### How crystals that contain silicon compare in transverse speed of sound and mean nearest-neighbour distance

This table gathers 9 crystals that contain silicon and gives the transverse speed of sound and mean nearest-neighbour distance of each, as PET-OMat-S predicts them in UPET.

| crystal | structure | transverse speed of sound (km/s) | mean nearest-neighbour distance (Å) |
|---|---|---|---|
| Mg3Si2Ge2SnN8 | P1 | 4.3 | 1.88 |
| CoIr3Si4 | Pm | 2.9 | 2.38 |
| Mo6Si2Ge | P-62m | 2.7 | 2.57 |
| IrMoSi | half-Heusler | 2.5 | 2.54 |
| SiGeSn2 | P3m1 | 2.6 | 2.62 |
| TaSi2BiO8 | I-4m2 | 3.3 | 1.75 |
| Li2MgSiS4 | Pmn2_1 | 3.0 | 2.25 |
| VIrSi | half-Heusler | 2.8 | 2.49 |
| Si13Ge | R3m | 4.8 | 2.37 |

Sort the crystals by mean nearest-neighbour distance, and their transverse speeds of sound mostly run the other way. With a mean nearest-neighbour distance of 2.37 Å, Si13Ge outranks TaSi2BiO8 at 1.75 Å. Its transverse speed of sound, however, comes out higher: 4.8 km/s for Si13Ge against 3.3 km/s for TaSi2BiO8. The mean nearest-neighbour distance ranges from 1.75 Å for TaSi2BiO8 up to 2.62 Å for SiGeSn2.